Point defects in crystals that contain bismuth: maximum atomic spin moment and maximum gap near the Fermi level

Calculated with r2SCAN in the unnamed plane-wave code, the maximum atomic spin moment and maximum gap near the Fermi level of 10 point defects in crystals that contain bismuth are collected in the table below. All calculations start from structures previously relaxed with PBE.

```
crystal,crystal structure,defect,max. spin moment of an atom (μB),max. gap near the Fermi level (eV)
Al4Bi2O9,Pbam,"Al vacancy (6-fold site), cell of 29 atoms",0.506,2.421
NaTi2BiO6,C2/m,"N-doped, cell of 30 atoms",0.326,2.155
BiVO4,Pbcn,"O vacancy (2-fold site), cell of 47 atoms",0.711,1.948
Ti4Bi2O11,C2/m,"Bi vacancy, cell of 33 atoms",0.593,1.604
InBiSe3,–,"Ca-doped, sheet, cell of 35 atoms",0.057,1.511
KBiTe2,R-3m,"As-doped, −0.8% biaxial strain in the (0001) plane, cell of 28 atoms",0.170,1.296
AgBiP2S6,–,"Pb-doped, sheet, cell of 30 atoms",0.072,1.036
BiFeO3,R3c,"O vacancy, cell of 29 atoms",3.756,0.694
FeBiSO2,P4mm,"Bi-on-Fe antisite, cell of 30 atoms",3.640,0.594
Mg6BiSbAs2,C2,"As vacancy (site 1 of 2), cell of 29 atoms",0.071,0.205
```

No clear link between the maximum atomic spin moment and the maximum gap near the Fermi level appears among these crystals. At 2.421 eV, the maximum gap near the Fermi level of the Al vacancy in Al4Bi2O9 is the largest in the set. That of the As vacancy in Mg6BiSbAs2, 0.205 eV, is the smallest.